### Table of maximum atomic spin moment and gap between filled and empty levels, arsenic-doped crystals

This table holds calculated maximum atomic spin moment and gap between filled and empty levels for 14 arsenic-doped crystals. The method was HSE06, and the program was VASP. Geometry relaxation was done separately, using PBE.

| crystal | crystal structure | defect | max. spin moment of an atom (μB) | gap between filled and empty levels (eV) |
|---|---|---|---|---|
| SiO2 | P1 | As-doped, cell of 24 atoms | 0.42 | 2.62 |
| Li3SbTe4 | P-43m | As-doped, cell of 32 atoms | 0.35 | 0.99 |
| C | – | As-doped, sheet, cell of 32 atoms | 0.12 | 0.94 |
| Al2TeSe | – | As-doped, sheet, cell of 36 atoms | 0.29 | 0.91 |
| Ga2SeS | – | As-doped, sheet, cell of 32 atoms | 0.27 | 0.85 |
| CdS | wurtzite | As-doped, cell of 36 atoms | 0.28 | 0.56 |
| MgSe | rock salt | As-doped, cell of 54 atoms | 0.28 | 0.53 |
| Zn2SeS | P3m1 | As-doped, +1% biaxial strain in the (0001) plane, cell of 36 atoms | 0.22 | 0.33 |
| KBiTe2 | R-3m | As-doped, −0.8% biaxial strain in the (0001) plane, cell of 28 atoms | 0.19 | 0.28 |
| ZnSe | wurtzite | As-doped, +2% biaxial strain in the (0001) plane, cell of 36 atoms | 0.17 | 0.15 |
| Sb2Te2Se | – | As-doped, sheet, cell of 35 atoms | 0.11 | 0.12 |
| GeS | – | As-doped, sheet, cell of 32 atoms | 0.14 | 0.10 |
| Cd2TeSe | P-4m2 | As-doped, cell of 32 atoms | 0.21 | 0.09 |
| Cd3Te2Se | Imm2 | As-doped, cell of 30 atoms | 0.16 | 0.08 |

Of all entries, As-doped SiO2 shows the largest maximum atomic spin moment, 0.42 μB. At the other end is As-doped Sb2Te2Se, with 0.11 μB. In most cases, where the gap between filled and empty levels is larger, the maximum atomic spin moment is larger. Compare As-doped C and As-doped Zn2SeS. As-doped C has the larger gap between filled and empty levels, 0.94 eV against 0.33 eV. Its maximum atomic spin moment, 0.12 μB, is still smaller than the 0.22 μB of As-doped Zn2SeS. As-doped Sb2Te2Se and As-doped Cd3Te2Se are another exception. As-doped Sb2Te2Se has the larger gap between filled and empty levels, 0.12 eV against 0.08 eV. Yet its maximum atomic spin moment is smaller, 0.11 μB against 0.16 μB.